# Table of elastic constant C13 and longitudinal speed of sound for crystals that contain rhodium

This section reports elastic constant C13 and longitudinal speed of sound of 13 crystals that contain rhodium, computed with MACE-MPA-0 in MACE. Unlike the other columns, the mean atomic mass is obtained from the formula and not computed.

```
crystal     structure  mean atomic mass (u)  C13 (GPa)  longitudinal speed of sound (km/s)
Al6Co5Rh       P4/mmm                    47      134.6                                 7.2
Co2RhRu          R-3m                    80      115.0                                 6.2
Ni2Rh       CdI2 type                    73      129.9                                 6.0
Al2CuRh3       P4/mmm                    71      142.6                                 6.0
Al4CoPtRh2     P4/mmm                    71      177.3                                 5.8
Co2PtRh          R-3m                   104      127.3                                 5.4
Fe5CuRh4         P4/m                    75      176.2                                 5.2
Fe2PdRh        P4/mmm                    80      145.9                                 5.1
Cu6RhIr         P-6m2                    85       98.5                                 4.5
Cu2PtRh         I-4m2                   106      153.4                                 4.5
AuRhSn2         P-3m1                   134       71.1                                 3.6
LaInRh2Pb        I4mm                   133       74.4                                 3.2
AuRhBi4          I422                   189       61.6                                 2.6
```

A higher mean atomic mass mostly goes with a lower elastic constant C13 in this set. Fe5CuRh4 and Al6Co5Rh do not follow this tendency. Fe5CuRh4 has the higher mean atomic mass (75 u against 47 u), but its elastic constant C13 (176.2 GPa) is higher than that of Al6Co5Rh (134.6 GPa). A further exception is Cu2PtRh. Its mean atomic mass is higher than that of Ni2Rh (106 u against 73 u), yet its elastic constant C13 is higher (153.4 GPa against 129.9 GPa).